Calculated band gaps are given for 10 crystals of three elements. The calculations were done with PBE in GPAW with local orbitals. The crystal structures were relaxed beforehand with PBEsol. This is a different method. The mean atomic mass is not a result of the calculations. It follows from the formula. The band gaps obtained with PBE are usually smaller than measured band gaps.

```
crystal           band gap (eV)  mean atomic mass (u)
CuHg3S4 (Pmm2)             0.00                  99.2
Al4CuRu (P4/mmm)           0.00                  45.4
Zn2TeS (P3m1)              0.33                  72.6
FeSeS (Pmn2_1)             0.61                  55.6
GeSnO4 (Cmmm)              0.76                  42.6
FeAsS (P2_1/c)             0.77                  54.3
AgPF4 (Cmmm)               1.10                  35.8
LiCuBr2 (Pmn2_1)           1.15                  57.6
TiSe2O6 (P2_1/c)           2.44                  33.5
SiGeO4 (I4_1md)            2.83                  27.5
```

A mean band gap of 2.01 eV is obtained for the 3 crystals that contain oxygen. The remaining crystals give 0.57 eV. A tendency is seen between mean atomic mass and band gap. Where the mean atomic mass is higher, the band gap is mostly smaller. LiCuBr2 is an exception. Its mean atomic mass is higher than that of Al4CuRu (57.6 u against 45.4 u). Yet its band gap, 1.15 eV, is larger than that of Al4CuRu, 0.00 eV.